### Band gap and ionisation energy of films that contain oxygen

For 12 films that contain oxygen, this entry gives band gap and ionisation energy as obtained from HSE06@PBE calculations in GPAW. Structural relaxation preceded these calculations and was done with PBEsol.

```
crystal,crystal structure,film,band gap (eV),ionisation energy (eV)
Ta2O5(100),Pmmn,5.8 Å,4.236,7.3
Hf3Ge2O10(001),–,"8 Å, Ge at the surface",4.328,8.3
LiAlO2(11-20),R-3m,5.6 Å,5.136,7.2
AlGaO3(100),C2/m,17.7 Å,5.035,8.4
AlInO3(11-20),R3m,9.7 Å,2.956,7.0
TaNO(010),P2_1/c,7.5 Å,1.724,4.0
CsCNO(100),Pnma,7.8 Å,5.645,6.7
Ca2SnO4(100),Pbam,8.6 Å,3.233,6.9
AgAsO2(001),C2,12.6 Å,3.489,6.1
HfO2(101),–,"9 Å, O at the surface",6.200,8.0
La2SO2(11-20),P-3m1,8.0 Å,3.769,4.9
RbNaLi2O2(100),Pmn2_1,3.4 Å,2.850,4.1
```

The ionisation energy and the band gap mostly rise together in this table. Against the trend, Ta2O5(100) combines a higher ionisation energy than CsCNO(100) (7.3 eV versus 6.7 eV) with a smaller band gap (4.236 eV versus 5.645 eV). Also at odds with the tendency is AlInO3(11-20) relative to La2SO2(11-20). Its ionisation energy (7.0 eV) is higher than that of La2SO2(11-20) (4.9 eV), and still its band gap (2.956 eV) is smaller than the value for La2SO2(11-20) (3.769 eV).